Listed below are 10 crystals that contain bromine with their band gap and mean nearest-neighbour distance. All values were calculated with PBEsol in VASP.

```json
[
  {"crystal": "BaBiBrO2", "structure": "I4mm", "band gap (eV)": 1.70, "mean nearest-neighbour distance (Å)": 2.5462},
  {"crystal": "CsAg2BrCl2", "structure": "Cmcm", "band gap (eV)": 2.17, "mean nearest-neighbour distance (Å)": 2.7293},
  {"crystal": "BaSrBr2F2", "structure": "R-3m", "band gap (eV)": 3.00, "mean nearest-neighbour distance (Å)": 2.8393},
  {"crystal": "K2SnBr6", "structure": "Fm-3m", "band gap (eV)": 1.04, "mean nearest-neighbour distance (Å)": 2.8587},
  {"crystal": "Ag4IBr3", "structure": "Pm-3m", "band gap (eV)": 0.35, "mean nearest-neighbour distance (Å)": 2.8796},
  {"crystal": "Rb2InAgBr6", "structure": "Fm-3m", "band gap (eV)": 0.00, "mean nearest-neighbour distance (Å)": 2.9214},
  {"crystal": "CsCdIBr2", "structure": "P4/mmm", "band gap (eV)": 0.20, "mean nearest-neighbour distance (Å)": 3.0217},
  {"crystal": "CsSn2AsBr2", "structure": "P-6m2", "band gap (eV)": 0.00, "mean nearest-neighbour distance (Å)": 3.1402},
  {"crystal": "K5Br2Cl3", "structure": "R-3m", "band gap (eV)": 4.51, "mean nearest-neighbour distance (Å)": 3.1649},
  {"crystal": "Ba5Br8Cl2", "structure": "P4/n", "band gap (eV)": 4.26, "mean nearest-neighbour distance (Å)": 3.1958}
]
```

In this table, the band gap does not follow the mean nearest-neighbour distance in any clear way. The mean nearest-neighbour distance is almost equal for BaSrBr2F2 (2.8393 Å) and K2SnBr6 (2.8587 Å), whereas the band gap differs clearly, at 3.00 eV against 1.04 eV. Of all crystals listed, Ba5Br8Cl2 has the largest mean nearest-neighbour distance, at 3.1958 Å, and BaBiBrO2 the smallest, at 2.5462 Å.